**Crystals of space group P-6m2 that contain sulfur: calculated density and lattice parameter a**

For 7 crystals of space group P-6m2 that contain sulfur, the density and lattice parameter a listed in the table are results of calculations carried out with the chgnet package at the CHGNet 0.3.0+D3(BJ) level. The column of mean atomic masses derives from the formulas and not from the calculations.

<table>
<tr><th>crystal</th><th>mean atomic mass (u)</th><th>density (g/cm³)</th><th>a (Å)</th></tr>
<tr><td>WSeS</td><td>98</td><td>8.7</td><td>3.2235</td></tr>
<tr><td>WMoSe2S2</td><td>84</td><td>7.4</td><td>3.2335</td></tr>
<tr><td>W3MoS8</td><td>75</td><td>7.1</td><td>3.1596</td></tr>
<tr><td>InS</td><td>73</td><td>4.7</td><td>3.8763</td></tr>
<tr><td>MoSeS</td><td>69</td><td>6.2</td><td>3.2261</td></tr>
<tr><td>GaS</td><td>51</td><td>4.1</td><td>3.6090</td></tr>
<tr><td>Al2SeS</td><td>41</td><td>3.2</td><td>3.5776</td></tr>
</table>

The data suggest that the lattice parameter a is generally smaller in crystals whose density is higher. One departure from the trend concerns InS and Al2SeS. Although the density of InS is higher, at 4.7 g/cm³ compared with 3.2 g/cm³, its lattice parameter a is larger, 3.8763 Å against 3.5776 Å. Those 3 crystals in the table that contain tungsten show a mean lattice parameter a of 3.2055 Å, the rest one of 3.5722 Å. At one end of the range of lattice parameters a stands InS with 3.8763 Å, at the other W3MoS8 with 3.1596 Å.